**Calculated band gap on the k-point mesh and maximum atomic spin moment for crystals of space group Cmcm that contain oxygen**

The table contains 10 crystals of space group Cmcm that contain oxygen together with their band gap on the k-point mesh and maximum atomic spin moment, which were calculated with r2SCAN in VASP. The crystal structures used here had been relaxed beforehand with PBE+U. Gaps under 0.1 eV are given as zero. The column with the mean atomic mass was added from the formulas and was not an output of the calculations.

```
crystal    mean atomic mass (u)  gap on the k-point mesh (eV)  max. spin moment of an atom (μB)
MnSO4                     25.17                          3.32                              4.61
Zr2NiO5                   40.14                          2.24                              1.69
Hf2NiO5                   61.96                          2.22                              1.70
SrVGe2O7                  35.98                          1.59                              1.05
Ti2NiO5                   29.30                          1.58                              1.67
K3FeCuO4                  33.41                          1.12                              2.74
KVFeO4                    29.98                          1.00                              3.62
CsK2Fe2O4                 42.98                          0.67                              3.62
FeMoO3F2                  33.97                          0.11                              3.69
MgNi4O6                   32.28                          0.00                              1.41
```

At the top end, the band gap on the k-point mesh of MnSO4 was 3.32 eV. At the bottom end was MgNi4O6, with a band gap on the k-point mesh of 0.00 eV. I looked for a link between maximum atomic spin moment and band gap on the k-point mesh but found none that was clear in these data.

Averaged over the 4 crystals that contain iron, the band gap on the k-point mesh was 0.73 eV. For the other crystals it was 1.83 eV. In the series Ti2NiO5 1.58 eV, Zr2NiO5 2.24 eV, Hf2NiO5 2.22 eV, only one element changed, moving down a group of the periodic table, but the band gap on the k-point mesh did not change in one direction throughout.

Calculations like these said nothing about whether the crystals can all be made. Some of them have never been more than paper structures.